### Band gap and lattice parameter a across crystals of space group Cmcm that contain sulfur

The table lists the band gap and lattice parameter a of 6 crystals of space group Cmcm that contain sulfur, calculated with LDA in VASP. The mean atomic mass is not a result of the calculations but follows from the formula.

| crystal | mean atomic mass (u) | band gap (eV) | a (Å) |
|---|---|---|---|
| CuS | 47.80 | 0.000 | 3.6579 |
| SrZnSO | 50.26 | 2.239 | 3.7548 |
| CuAgS | 67.83 | 0.000 | 3.8378 |
| BaZnSO | 62.69 | 2.014 | 3.8885 |
| AgAuS | 112.30 | 0.239 | 4.4581 |
| Ag2S | 82.60 | 0.609 | 4.6532 |

Knowing the lattice parameter a tells us little about the band gap here. Crystals that contain silver (3 of them) reach a mean band gap of 0.283 eV, against 1.418 eV for the rest.